## Density and Poisson's ratio for a set of crystals of space group P-6m2

This table gives the density and Poisson's ratio of 10 crystals of space group P-6m2. The figures were calculated, using PBEsol within the unnamed code.

| crystal | density (g/cm³) | Poisson's ratio |
|---|---|---|
| SrMgGe | 3.72 | 0.2424 |
| Zr2TiNbN4 | 7.29 | 0.2719 |
| SrCdSi | 4.83 | 0.2395 |
| Zr2HfTaN4 | 10.98 | 0.2521 |
| NbAlC2 | 5.63 | 0.2526 |
| YMg | 3.43 | 0.3168 |
| Y5GaN6 | 5.18 | 0.3568 |
| LaPtSb | 10.22 | 0.3507 |
| BaSrO2 | 5.87 | 0.3005 |
| WP2 | 8.42 | 0.2764 |

Across the table, the Poisson's ratio does not follow the density in any clear way. The highest Poisson's ratio in the table belongs to Y5GaN6, at 0.3568, and the lowest to SrCdSi, at 0.2395.